Calculated ionisation energy, band gap and electron affinity of films that contain aluminium

The ionisation energy, band gap and electron affinity given here for 11 films that contain aluminium are calculated values (HSE06@PBE, GPAW). All crystal structures were relaxed beforehand with PBE.

```
crystal          crystal structure    film  ionisation energy (eV)  band gap (eV)  electron affinity (eV)
Al2GaSb3(010)                 Imm2  19.8 Å                     5.0          1.149                   3.848
AlGa2As3(11-20)               P3m1  10.2 Å                     5.5          1.434                   4.022
Al6SbAs4P(010)                  Cm  18.4 Å                     5.6          1.464                   4.090
AlInAsP(11-20)                 R3m   6.2 Å                     5.7          1.125                   4.532
Al2InAs2P(100)                Imm2   6.1 Å                     5.7          1.063                   4.633
Al6Sb2AsP3(100)                 C2   6.1 Å                     5.7          0.998                   4.731
AlGaSbP(11-20)                 R3m   4.1 Å                     5.7          2.316                   3.416
Al3AsP2(010)                  Imm2  17.8 Å                     5.9          1.684                   4.234
AlBN2(11-20)                  P3m1   8.6 Å                     6.0          3.890                   2.122
Al2InP3(100)                Cmc2_1  17.9 Å                     6.1          2.396                   3.663
LiAlO2(11-20)                 R-3m   4.2 Å                     6.6          4.127                   2.468
```

The largest band gap in the table is found for LiAlO2(11-20), with 4.127 eV. The smallest band gap is that of Al6Sb2AsP3(100), with 0.998 eV. For most pairs of crystals in the table, the one with the larger electron affinity has the smaller band gap. Compared with Al2GaSb3(010), Al3AsP2(010) has a larger electron affinity (4.234 eV against 3.848 eV) and nevertheless a larger band gap (1.684 eV against 1.149 eV). For the 6 crystals that contain arsenic, the mean band gap is 1.295 eV. For the remaining crystals it is 2.776 eV.